### Films that contain oxygen, calculated mean nearest-neighbour distance and surface energy

For 8 films that contain oxygen, the mean nearest-neighbour distance and surface energy were computed at the MACE-MPA-0 level in MACE and are listed here.

| crystal | crystal structure | film | mean nearest-neighbour distance (Å) | surface energy (J/m²) |
|---|---|---|---|---|
| SnO2(001) | rutile | 4.9 Å | 1.98 | 1.966 |
| MgHf2O5(001) | Cmcm | 10.5 Å | 1.98 | 1.626 |
| SiGeO4(100) | Cmmm | 12.1 Å | 1.79 | 1.087 |
| GeO2(100) | rutile | 11.0 Å | 1.88 | 0.897 |
| Ta2O5(001) | C2/m | 3.4 Å | 1.96 | 0.796 |
| TaSi2BiO8(100) | I-4m2 | 3.4 Å | 1.73 | 0.688 |
| NbCrO4(100) | I-4m2 | 3.9 Å | 1.93 | 0.634 |
| KNa2AuO2(001) | Pnnm | 5.9 Å | 2.21 | 0.599 |

At the top of the range for surface energy was SnO2(001) with 1.966 J/m². At the bottom was KNa2AuO2(001) with 0.599 J/m². Across the table, the mean nearest-neighbour distance gave no clear indication of the surface energy.